Comparing maximum atomic spin moment and formation energy across crystals that contain tungsten

I calculated the maximum atomic spin moment and formation energy of 13 crystals that contain tungsten with PBEsol. The program used was VASP. The results are collected in the table.

```
crystal     structure  max. spin moment of an atom (μB)  formation energy (eV/atom)
Ti3WO8           C222                               0.3                       -2.81
HfV2WO8          Cmm2                               1.7                       -2.63
HfTiVWO8           Pm                               1.4                       -2.63
TiNbVWO8           Pm                               1.5                       -2.56
ZrCuWO6        P4_2nm                               0.6                       -2.21
MnCoW2O8           P2                               4.1                       -1.86
BaMnWSiO6       F-43m                               3.7                       -1.81
VWCN            I-4m2                               0.4                       -0.41
CuWN2        P6_3/mmc                               0.3                       -0.07
FeCo2Ni2W3       Cmm2                               1.9                        0.03
CoW7            Im-3m                               1.2                        0.12
MnW              Cmmm                               1.4                        0.12
Co2CuW           P3m1                               1.6                        0.29
```

There is no obvious pattern linking the maximum atomic spin moment to the formation energy in these data.